The volume per atom, formation energy and minimum optical phonon frequency shown here for 9 crystals of two elements come from PBEsol calculations run in SIESTA 5.4.2. No calculation is needed for the mean atomic mass, since the formula fixes it.

```
crystal   structure  volume per atom (Å³)  mean atomic mass (u)  formation energy (eV/atom)  min. optical phonon at Γ (cm⁻¹)
GaN        wurtzite                 11.51                  41.9                      −0.751                            133.6
V3Si          Pm-3n                 12.72                  45.2                      −0.529                            160.0
CaCu5        P6/mmm                 14.56                  59.6                      −0.094                            117.6
AuPt3    Cu3Au type                 15.49                 195.6                       0.068                            118.0
In2Ni        P4/mmm                 19.30                  96.1                      −0.047                             78.9
In2Au3         C2/m                 19.31                 164.1                      −0.119                             63.6
Li3La        P4/mmm                 26.16                  39.9                       0.300                           −125.2
WS3          P6/mmm                 27.12                  70.0                      −0.131                            −82.5
YBi2           Cmce                 29.62                 169.0                      −0.624                             13.5
```

At 160.0 cm⁻¹, the minimum optical phonon frequency of V3Si is the highest minimum optical phonon frequency here. The lowest minimum optical phonon frequency is that of Li3La, at −125.2 cm⁻¹. The volume per atom and the minimum optical phonon frequency mostly move in opposite directions, so a larger volume per atom usually means a lower minimum optical phonon frequency. Compare YBi2 with Li3La. Although the volume per atom of YBi2 is larger (29.62 Å³ against 26.16 Å³), its minimum optical phonon frequency is higher, at 13.5 cm⁻¹ against −125.2 cm⁻¹.

A negative frequency in this table stands for an imaginary one, so the structure is not stable in this form.